The table below covers 7 films that contain oxygen. The surface energy, band gap, mean nearest-neighbour distance and ionisation energy in it were calculated with PBE, using CP2K.

```
crystal        crystal structure   film  surface energy (J/m²)  band gap (eV)  mean nearest-neighbour distance (Å)  ionisation energy (eV)
HfO2(001)                 P2_1/c  7.8 Å                  1.449            4.2                                1.980                    7.21
LaTaO4(100)                I-4m2  4.0 Å                  0.420            4.0                                1.972                    6.49
YTaO4(010)                P2_1/c  7.4 Å                  0.981            3.6                                1.962                    7.35
ZrHfO4(001)               P2_1/c  8.0 Å                  1.364            3.3                                2.018                    6.30
TiO2(100)                   Pbcn  4.5 Å                  1.026            3.1                                1.793                    7.91
LaCuO2(11-20)               R-3m  9.5 Å                  0.742            2.0                                1.958                    3.54
GeO2(001)                 rutile  7.2 Å                  2.036            0.4                                1.855                    7.07
```

So band gap and mean nearest-neighbour distance tend to rise together, and a larger band gap generally means a larger mean nearest-neighbour distance. Against the trend, LaTaO4(100) has a larger band gap than ZrHfO4(001), 4.0 eV against 3.3 eV, and a mean nearest-neighbour distance that is smaller, 1.972 Å against 2.018 Å. Among these crystals, HfO2(001) has the largest band gap, 4.2 eV, while GeO2(001) has the smallest, 0.4 eV.